### Calculated formation energies of crystals of three elements

The following table gives the formation energies of 8 crystals of three elements, as calculated with PBE in CP2K 2026.2. Unlike the other columns, the mean atomic mass was derived from the formula of each crystal rather than calculated.

| crystal | formation energy (eV/atom) | mean atomic mass (u) |
|---|---|---|
| Co4RuSi10 (C2/m) | −0.34 | 41 |
| HfTiO4 (P2/c) | −3.32 | 48 |
| Al2GaAs3 (Cmcm) | −0.14 | 58 |
| AlGaSe3 (Cc) | −0.73 | 67 |
| HfSnS4 (I4_1/a) | −0.83 | 71 |
| Ta4As3P (C2) | −0.64 | 122 |
| Al3In2Bi5 (R3m) | 0.05 | 136 |
| Ba2ZnBi2 (Ibam) | −0.77 | 152 |

Within this set of crystals, the mean atomic mass and the formation energy showed no clear connection. A mean formation energy of −0.27 eV/atom was found for the 3 crystals that contain aluminium, and one of −1.18 eV/atom for the rest.